Calculations with PBE+D3(BJ) in GPAW provided the density and lattice parameter c of 10 crystals of space group P2 that contain chlorine, which are listed in the table below.

```
crystal     density (g/cm³)  c (Å)
HfTiBr6Cl2              4.3  6.410
YTaBr4Cl4               4.0  6.379
ZrBr2Cl2                3.6  6.435
TaInCl8                 3.5  6.071
ZrHfCl8                 3.4  6.307
HfVCl8                  3.3  6.184
YTaCl8                  3.3  6.230
TaAsCl8                 3.3  6.335
TaGaCl8                 3.2  6.033
TaAlCl8                 3.0  6.034
```

Among these crystals, HfTiBr6Cl2 has the highest density, at 4.3 g/cm³, and TaAlCl8 the lowest, at 3.0 g/cm³. In general, a higher density goes with a larger lattice parameter c, although the trend is not strict. The comparison of TaInCl8 with TaAsCl8 departs from the trend: the density is 3.5 g/cm³ for TaInCl8 and 3.3 g/cm³ for TaAsCl8, but the lattice parameter c is 6.071 Å and 6.335 Å, so TaInCl8 has the smaller value. Of the crystals in the table, 3 contain bromine. Their mean density is 4.0 g/cm³, against 3.3 g/cm³ for the others.